The maximum atomic spin moment and maximum gap near the Fermi level of point defects in crystals that contain tellurium

Below are 9 point defects in crystals that contain tellurium. For each, the maximum atomic spin moment and maximum gap near the Fermi level were calculated. The calculations used HSE06 in VASP. Relaxation of the structures was done first, with rev-vdW-DF2.

```
crystal,crystal structure,defect,max. spin moment of an atom (μB),max. gap near the Fermi level (eV)
Mo2TeSe3,P3m1,"Mo-on-Se antisite (site 1 of 3), cell of 24 atoms",2.039,0.742
GeBi4Te7,P-3m1,"Ge interstitial, cell of 37 atoms",0.000,0.594
MoTe2,R3m,8.33% Fe,2.835,0.405
WMoTe2Se2,P3m1,"Mo-on-Te antisite (next to 3 W), cell of 24 atoms",1.669,0.448
MoTeSe,P-3m1,"Br-doped, +1.2% biaxial strain in the (0001) plane, cell of 24 atoms",0.333,0.205
Sc2Ge2Te5,P-3m1,"H interstitial, cell of 37 atoms",0.305,0.890
WMoTe4,P-6m2,"Al-doped, cell of 24 atoms",0.295,0.330
WMoTe3Se,P3m1,"Li interstitial, cell of 25 atoms",0.462,0.685
WMoTe3S,P3m1,"Cl-doped, +2.4% biaxial strain in the (0001) plane, cell of 24 atoms",1.032,0.292
```

Knowing the maximum gap near the Fermi level of a crystal in this table says little about its maximum atomic spin moment. The H interstitial in Sc2Ge2Te5 has the largest maximum gap near the Fermi level in the table, at 0.890 eV. Br-doped MoTeSe has the smallest, at 0.205 eV.